### Computed minimum direct gaps of crystals of four elements

The table holds calculated minimum direct gaps. It covers 8 crystals of four elements. The method is LDA, and the program is Quantum ESPRESSO 7.5. The structures used here come from an earlier relaxation with PBEsol. The mean atomic mass follows directly from the formula of each crystal.

```
crystal     structure  minimum direct gap (eV)  mean atomic mass (u)
Al2GaBN4        I-42m                    3.010                    24
YSc2Al2N5        R-3m                    1.302                    30
ZnCdTeSe          R3m                    0.497                    96
NaYSO            P3m1                    3.342                    40
KSn2BiO6       P4/mmm                    2.484                    58
Y3Sc2InN6          Cm                    0.862                    46
TaAlGe2O6      P4/mmm                    1.276                    45
AlGa2InAs4         Pm                    0.297                    73
```

Where the minimum direct gap is larger, the mean atomic mass is usually lower. KSn2BiO6 and TaAlGe2O6 run against this tendency. The minimum direct gap of KSn2BiO6 is larger, at 2.484 eV against 1.276 eV. Yet its mean atomic mass is higher, at 58 u against 45 u. The minimum direct gap ranges from 0.297 eV for AlGa2InAs4 to 3.342 eV for NaYSO. For the 3 crystals that contain oxygen, the minimum direct gap averages 2.367 eV. For all others it averages 1.194 eV.